The entries of the following table give the Fermi velocity and density of states near the Fermi level of 8 crystals of space group P6/mmm, as computed with revPBE in FLEUR. All structures entering these calculations had previously been relaxed with PBEsol. The column for the mean atomic mass requires no calculation, as its values are determined by the chemical formula alone.

| crystal | mean atomic mass (u) | mean Fermi velocity (×10⁵ m/s) | DOS within 0.2 eV of the Fermi level (states/eV per atom) |
|---|---|---|---|
| MgB2 | 15.3 | 8.4 | 0.23 |
| NbB2 | 38.2 | 8.3 | 0.34 |
| YSi2 | 48.4 | 6.6 | 0.60 |
| SrSi2 | 47.9 | 6.1 | 0.58 |
| YB2 | 36.8 | 6.1 | 0.32 |
| ScB2 | 22.2 | 6.0 | 0.30 |
| BaSi2 | 64.5 | 5.7 | 0.59 |
| LaHg2 | 180.0 | 5.5 | 0.70 |

Sorting the crystals by mean atomic mass reveals a general tendency for the density of states near the Fermi level to be higher where the mean atomic mass is higher. Comparing BaSi2 with YSi2 shows a departure from the tendency: BaSi2 has the higher mean atomic mass (64.5 u versus 48.4 u) but the lower density of states near the Fermi level (0.59 states/eV per atom versus 0.60 states/eV per atom). The density of states near the Fermi level ranges from 0.23 states/eV per atom for MgB2 to 0.70 states/eV per atom for LaHg2. Separating the table into the 4 crystals that contain boron and the rest gives mean values of the density of states near the Fermi level of 0.30 states/eV per atom and 0.62 states/eV per atom respectively.